Formation energy and volume per atom for a set of crystals of space group Pm

For 8 crystals of space group Pm, formation energy and volume per atom were computed at the r2SCAN level using GPAW and are summarized in the table.

```
crystal        formation energy (eV/atom)  volume per atom (Å³)
ZrTa3Si4                            −0.56                 15.75
ZnCd2HgTe4                          −0.46                 33.37
Ti2Co3PtSi2                         −0.37                 12.83
Bi2SbAs5Te6                         −0.02                 30.06
B12Bi2SbAs3P6                        0.00                 13.89
InCu2Ag                              0.02                 15.47
Si3Ge2SnC2                           0.26                 16.66
Si8Ge5C3                             0.49                 17.31
```

Among the listed crystals, volume per atom is largest for ZnCd2HgTe4 (33.37 Å³) and smallest for Ti2Co3PtSi2 (12.83 Å³). The data give no consistent trend linking formation energy to volume per atom. For the subset of 4 crystals that contain silicon, the mean volume per atom is 15.64 Å³. For the remaining crystals it is 23.20 Å³. For ZrTa3Si4 and InCu2Ag, volume per atom agrees closely (15.75 Å³ against 15.47 Å³), but formation energy does not (−0.56 eV/atom against 0.02 eV/atom).